Computed effective hole mass and effective electron mass of sheets that contain sulfur

For 10 sheets that contain sulfur, we calculated the effective hole mass and effective electron mass with PBE+D3(BJ) in VASP 6.6.1, and the results are collected below.

| crystal | form | hole mass (mₑ) | electron mass (mₑ) |
|---|---|---|---|
| Ta2BiPS4O4 | 2 layers | 3.21 | 0.66 |
| Sb2S3 | 3 layers | 1.91 | 0.15 |
| BiSbS2I2 | 2 layers | 0.97 | 0.30 |
| PtSnSeS3 | 2 layers | 0.77 | 0.72 |
| GeS2 | single layer | 0.69 | 0.31 |
| Sn2SeS3 | single layer | 0.47 | 0.36 |
| Sn3Se5S | 2 layers | 0.37 | 0.32 |
| ZrS2 | 2 layers | 0.27 | 0.49 |
| Hf4TiS10 | single layer | 0.23 | 0.56 |
| ZrSeS | 5 layers | 0.22 | 0.44 |

PtSnSeS3 has the largest effective electron mass in the table, at 0.72 mₑ, while Sb2S3 has the smallest effective electron mass, at 0.15 mₑ. We see no consistent pattern between the effective hole mass and the effective electron mass among these entries.